Using UPET 0.3.1 with PET-OMAD-S, we computed the density, volume per atom and Young's modulus of 13 crystals of space group Pm. The table gives the values. Unlike the other columns, the mean atomic mass followed directly from the formula.

| crystal | density (g/cm³) | volume per atom (Å³) | Young's modulus (GPa) | mean atomic mass (u) |
|---|---|---|---|---|
| BaCaSb4 | 5.98 | 30.77 | 51.46 | 110.74 |
| TaNbTe5 | 6.27 | 34.51 | 53.61 | 130.27 |
| AlIn5Sb4N2 | 5.99 | 25.79 | 54.88 | 93.01 |
| Zn3CdTe2Se2 | 5.64 | 26.57 | 56.44 | 90.21 |
| Mg5Zn5AgAu | 5.93 | 17.57 | 61.57 | 62.77 |
| Cd3Pd3P2 | 8.63 | 17.27 | 65.18 | 89.80 |
| Al4Ga4SbAs7 | 4.56 | 23.49 | 90.20 | 64.56 |
| Sc3Ga3In2N8 | 5.33 | 13.36 | 136.78 | 42.86 |
| ZnIn2SnN4 | 6.71 | 14.52 | 145.08 | 58.72 |
| HfSiGeN4 | 6.16 | 12.92 | 152.36 | 47.89 |
| Sc2Al3Ga3N8 | 4.36 | 11.71 | 199.45 | 30.76 |
| ZrTiTa2Si4 | 8.28 | 15.38 | 249.99 | 76.67 |
| Ga7BN8 | 6.01 | 10.55 | 286.38 | 38.18 |

Ga7BN8 came out with the highest Young's modulus, 286.38 GPa, while BaCaSb4 had the lowest Young's modulus, 51.46 GPa. On the whole, the volume per atom tended to be smaller where the Young's modulus was higher.

The trend did not hold for ZrTiTa2Si4 and Sc3Ga3In2N8: ZrTiTa2Si4 had the higher Young's modulus (249.99 GPa, against 136.78 GPa for Sc3Ga3In2N8), but its volume per atom, 15.38 Å³, was larger than that of Sc3Ga3In2N8, 13.36 Å³. The mean Young's modulus was 178.20 GPa among the 4 crystals that contain gallium and 98.95 GPa among the rest.